Calculations with r2SCAN in the unnamed plane-wave code were performed for 8 crystals that contain aluminium, and the resulting volume per atom, effective hole mass and density are collected in the table below.

```
crystal,structure,volume per atom (Å³),hole mass (mₑ),density (g/cm³)
YAl2GaN4,I4/mmm,10.6,0.460,5.3
AlAgHg2Te4,I-42m,33.0,0.240,6.6
LuSc3Al2Ga2O12,R3,10.3,3.204,5.6
AlCd2AgTe4,Amm2,33.0,0.280,5.5
La2LuAl3O9,P-3m1,10.5,0.856,7.1
Al2CuAsTe2,I-4m2,25.8,0.313,4.8
Al2GaBN4,Pm,9.5,0.620,4.2
Y2Al2InN5,R3m,11.7,0.682,5.9
```

For most entries, a larger volume per atom is accompanied by a smaller effective hole mass. An exception is found in La2LuAl3O9 and Al2GaBN4: La2LuAl3O9 has the larger volume per atom of the two (10.5 Å³ against 9.5 Å³), yet its effective hole mass is larger than that of Al2GaBN4 (0.856 mₑ against 0.620 mₑ). In this set, the effective hole mass is largest for LuSc3Al2Ga2O12 and smallest for AlAgHg2Te4, with values of 3.204 mₑ and 0.240 mₑ.